## Lattice parameter a, lattice parameter b and maximum atomic spin moment for a set of crystals of space group C2/m that contain oxygen

Below are calculated values of lattice parameter a, lattice parameter b and maximum atomic spin moment for 6 crystals of space group C2/m that contain oxygen. The calculations used vdW-DF in SIESTA 5.4.2. Unlike the other columns, the mean atomic mass follows directly from the formula.

\begin{tabular}{lrrrr}
\hline
crystal & a (Å) & b (Å) & max. spin moment of an atom (μB) & mean atomic mass (u) \\
\hline
V2Mn2O7 & 6.72 & 8.78 & 4.4 & 29.43 \\
Cu2P2O7 & 7.08 & 8.40 & 0.6 & 27.37 \\
Li2NbMn3O8 & 10.20 & 6.23 & 3.5 & 28.54 \\
Li2TaMn3O8 & 10.21 & 6.23 & 3.6 & 34.83 \\
Li2Mn3SbO8 & 10.21 & 6.21 & 3.6 & 30.60 \\
Li2VMn3O8 & 10.02 & 6.09 & 3.3 & 25.54 \\
\hline
\end{tabular}

The largest maximum atomic spin moment here is 4.4 μB, for V2Mn2O7. The smallest is 0.6 μB, for Cu2P2O7. A larger maximum atomic spin moment usually goes with a higher mean atomic mass here. This is a tendency, not a strict rule. V2Mn2O7 has a larger maximum atomic spin moment than Li2TaMn3O8, at 4.4 μB against 3.6 μB. Yet its mean atomic mass is lower, at 29.43 u against 34.83 u.